### A table of lattice parameter a, minimum direct gap and Young's modulus for crystals of space group R3

This table gives calculated lattice parameter a, minimum direct gap and Young's modulus for 8 crystals of space group R3. The calculations used LDA and were run in the unnamed plane-wave code.

| crystal | a (Å) | minimum direct gap (eV) | Young's modulus (GPa) |
|---|---|---|---|
| ScAlGa2Se6 | 6.47 | 0.84 | 72.29 |
| ScAlGa2S6 | 6.13 | 1.55 | 95.45 |
| Si11Ge | 6.60 | 0.87 | 152.13 |
| NaTaNbCuO6 | 5.25 | 0.89 | 163.22 |
| Si11C | 6.35 | 0.65 | 171.89 |
| KNaTaNbO6 | 5.54 | 2.27 | 184.18 |
| ScAlGa2O6 | 4.97 | 4.07 | 266.26 |
| YAl3O6 | 4.98 | 5.20 | 287.29 |

By Young's modulus, YAl3O6 comes out on top with 287.29 GPa and ScAlGa2Se6 at the bottom with 72.29 GPa. On the whole, the lattice parameter a drops as the Young's modulus rises, though not in every case. Si11Ge and ScAlGa2Se6 go against this. Si11Ge has the higher Young's modulus (152.13 GPa against 72.29 GPa), yet its lattice parameter a is larger (6.60 Å against 6.47 Å). Crystals that contain oxygen (4 of them) average 225.24 GPa in Young's modulus, against 122.94 GPa for the remainder.